# Calculated mean nearest-neighbour distance, effective electron mass and band gap of crystals that contain indium

Here are 10 crystals that contain indium with their mean nearest-neighbour distance, effective electron mass and band gap. Every value was computed with r2SCAN, and the runs were done in VASP.

| crystal | structure | mean nearest-neighbour distance (Å) | electron mass (mₑ) | band gap (eV) |
|---|---|---|---|---|
| MgZnGa2In2O8 | Pm | 1.98 | 0.25 | 2.149 |
| GaInBN3 | Imm2 | 1.84 | 0.20 | 1.406 |
| AlGa3In4N8 | P3m1 | 2.01 | 0.09 | 0.305 |
| AlIn5P6 | Pmm2 | 2.49 | 0.11 | 1.364 |
| InNO4 | P3_121 | 1.51 | 0.33 | 2.388 |
| TaNbIn2O8 | P2 | 1.96 | 1.25 | 3.900 |
| Al2Ga5InSb2P6 | Fmm2 | 2.43 | 0.16 | 1.009 |
| AlIn5WO12 | P1 | 1.97 | 0.30 | 2.914 |
| InGe3H3O6 | R3m | 1.41 | 1.27 | 2.489 |
| ScGaIn4N6 | P3 | 2.06 | 0.17 | 1.205 |

The largest band gap belongs to TaNbIn2O8 and the smallest band gap to AlGa3In4N8, with 3.900 eV and 0.305 eV respectively. As a rule, though not without exceptions, a crystal with a larger band gap in this table also has a larger effective electron mass.

Compare AlIn5P6 with Al2Ga5InSb2P6: the band gap is larger for AlIn5P6 (1.364 eV against 1.009 eV), while the effective electron mass is smaller (0.11 mₑ against 0.16 mₑ). The 5 crystals that contain oxygen have a mean band gap of 2.768 eV, compared with 1.058 eV for the rest. Calculations like these don't tell us whether all of these crystals can actually be made, and some of them exist only on paper.